**Calculated surface energy and mean nearest-neighbour distance for films that contain potassium**

This table holds the calculated surface energy and mean nearest-neighbour distance of 11 films that contain potassium. The calculations were done in UPET at the PET-OMAD-S level.

| crystal | crystal structure | film | surface energy (J/m²) | mean nearest-neighbour distance (Å) |
|---|---|---|---|---|
| RbK2Cl3(010) | Immm | 9.5 Å | 0.1 | 3.13 |
| KHgS(001) | C2/m | 14.2 Å | 0.2 | 2.81 |
| K2SiF6(110) | Fm-3m | 8.6 Å | 0.2 | 1.94 |
| KAuS(100) | Cmcm | 15.7 Å | 0.2 | 2.59 |
| RbKS3(100) | Cmc2_1 | 7.4 Å | 0.2 | 2.51 |
| K3AuGe4(100) | Pmmn | 6.6 Å | 0.3 | 2.77 |
| KSn2AsBr2(11-20) | P-6m2 | 6.3 Å | 0.3 | 2.93 |
| KBiS2(11-20) | R-3m | 8.3 Å | 0.4 | 2.71 |
| KInS2(110) | I-42d | 7.6 Å | 0.4 | 2.56 |
| KNaGe7(11-20) | P3m1 | 9.4 Å | 0.5 | 2.68 |
| KYS2(11-20) | R-3m | 8.1 Å | 0.7 | 2.73 |

For these crystals, the surface energy and the mean nearest-neighbour distance appear to be unrelated.